### Data for crystals of space group P4/mmm: calculated mean nearest-neighbour distance, shear modulus and elastic constant C11

Listed here are 6 crystals of space group P4/mmm with their mean nearest-neighbour distance, shear modulus and elastic constant C11. These are calculated values, obtained with MACE-MPA-0 in MACE, not measurements.

\begin{tabular}{lrrr}
\hline
crystal & mean nearest-neighbour distance (Å) & shear modulus (GPa) & C11 (GPa) \\
\hline
ZrSiN2 & 2.23 & 49 & 417 \\
Sr2ZrSnO6 & 2.23 & 84 & 256 \\
Er2ZnSi & 3.03 & 15 & 81 \\
Zr3HfS8 & 2.70 & 10 & 120 \\
CuAu & 2.72 & 33 & 163 \\
FeCoNi2 & 2.49 & 98 & 276 \\
\hline
\end{tabular}

Of the crystals listed, ZrSiN2 has the highest elastic constant C11, at 417 GPa, and Er2ZnSi has the lowest elastic constant C11, at 81 GPa. The mean nearest-neighbour distance and the elastic constant C11 tend to run in opposite directions here. Where the mean nearest-neighbour distance is larger, the elastic constant C11 is mostly lower. Compare CuAu with Zr3HfS8: the mean nearest-neighbour distance of CuAu is larger (2.72 Å against 2.70 Å), while its elastic constant C11 is higher (163 GPa against 120 GPa). This runs against the tendency.